The table lists mean nearest-neighbour distance, density, formation energy and lattice parameter b for 9 crystals of space group P2 that contain lead. We compute every value with PBEsol, running VASP.

| crystal | mean nearest-neighbour distance (Å) | density (g/cm³) | formation energy (eV/atom) | b (Å) |
|---|---|---|---|---|
| HfGePbO6 | 1.84 | 4.7 | -1.813 | 6.4744 |
| Na6WPbO8 | 2.12 | 5.4 | -1.760 | 6.6535 |
| WGePbO6 | 1.80 | 5.0 | -1.674 | 5.5274 |
| SiSnPb2O8 | 1.92 | 8.2 | -1.537 | 5.7382 |
| SiGeSnPbO8 | 1.88 | 7.3 | -1.691 | 5.5993 |
| Pb3SbP | 2.92 | 7.6 | 0.206 | 6.7782 |
| ZnPb5SeS5 | 2.66 | 7.2 | -0.476 | 7.0262 |
| GeSn3Pb4 | 2.79 | 7.2 | 0.209 | 6.6216 |
| ZrGePbO6 | 1.84 | 3.9 | -1.786 | 6.5095 |

If we compare any two crystals, the one with the larger mean nearest-neighbour distance most often has the larger lattice parameter b as well. Compare SiSnPb2O8 with ZrGePbO6. With 1.92 Å against 1.84 Å, SiSnPb2O8 has the larger mean nearest-neighbour distance, yet its lattice parameter b of 5.7382 Å comes out smaller than the 6.5095 Å we find for ZrGePbO6. The lattice parameter b runs from 5.5274 Å for WGePbO6 up to 7.0262 Å for ZnPb5SeS5. We get a mean lattice parameter b of 6.0837 Å for the 6 crystals that contain oxygen and 6.8087 Å for all the others. These calculations do not tell us whether all of these crystals can be made, and some of them exist only on paper.